For 8 crystals of two elements, the table shows the band gap and volume per atom. These were obtained from r2SCAN0 calculations in VASP.

```
crystal     structure  band gap (eV)  volume per atom (Å³)
K2S      antifluorite           4.19                  33.8
KBr         rock salt           6.67                  35.9
KI        zinc blende           5.85                  62.4
ZrS2        CdI2 type           2.60                  22.8
CdTe      zinc blende           2.46                  34.9
CaSe        rock salt           4.00                  26.1
ZrSe2       CdI2 type           1.86                  25.6
AgI       zinc blende           3.44                  35.6
```

Of all crystals in the table, KI has the largest volume per atom, at 62.4 Å³. The smallest volume per atom belongs to ZrS2, at 22.8 Å³. The table shows a link between the two properties. A larger volume per atom mostly comes with a larger band gap. CdTe and CaSe go against this tendency. The volume per atom of CdTe is larger, 34.9 Å³ against 26.1 Å³. Yet its band gap is smaller, 2.46 eV against 4.00 eV. Likewise, AgI has a larger volume per atom than K2S (35.6 Å³ and 33.8 Å³). Its band gap does not follow. It is smaller, with 3.44 eV for AgI and 4.19 eV for K2S. If only the 3 crystals that have the zinc-blende structure are counted, the mean volume per atom is 44.3 Å³. The other crystals give a mean of 28.8 Å³. KBr and AgI have nearly the same volume per atom, 35.9 Å³ and 35.6 Å³. Their band gap differs clearly, 6.67 eV against 3.44 eV.